The table below contains 15 crystals of three elements, together with their maximum zone-centre phonon frequency without LO shift, minimum direct gap and formation energy as calculated in VASP with PBEsol.

| crystal | structure | max. phonon at Γ, no LO shift (cm⁻¹) | minimum direct gap (eV) | formation energy (eV/atom) |
|---|---|---|---|---|
| Pb2SeS | C2/m | 203.3 | 0.18 | -0.5407 |
| CaIF | P4/nmm | 330.5 | 4.14 | -2.9099 |
| MoSiSn | P3_212 | 334.3 | 0.36 | -0.0793 |
| MgSiSb2 | Pna2_1 | 346.2 | 0.95 | -0.0059 |
| RbBiF4 | R-3m | 425.3 | 4.65 | -2.5888 |
| LiCdF3 | cubic perovskite | 472.1 | 4.39 | -2.0957 |
| ZnSiP2 | I-42d | 482.6 | 1.17 | -0.3148 |
| MgZn3O4 | I-42m | 540.2 | 1.26 | -1.7892 |
| CaTiF6 | Fm-3m | 644.6 | 4.82 | -3.6632 |
| MgZnO2 | P-3m1 | 645.0 | 1.87 | -2.1026 |
| Sc2AlN3 | I-4m2 | 696.5 | 2.34 | -1.5716 |
| MgGeO3 | R32 | 705.4 | 3.08 | -2.2115 |
| Ga3B2P5 | R3m | 748.8 | 0.64 | -0.1844 |
| Al2CS | I-42d | 762.3 | 1.56 | -0.5726 |
| TiSiO4 | P6_3mc | 1128.9 | 4.09 | -2.9624 |

Among these crystals, the maximum zone-centre phonon frequency without LO shift of TiSiO4 is the highest, at 1128.9 cm⁻¹. That of Pb2SeS is the lowest, at 203.3 cm⁻¹. No clear connection between the maximum zone-centre phonon frequency without LO shift and the formation energy can be seen among these crystals. Separating the 4 crystals that contain oxygen from the rest gives a mean maximum zone-centre phonon frequency without LO shift of 754.9 cm⁻¹ for the former and 495.1 cm⁻¹ for the latter.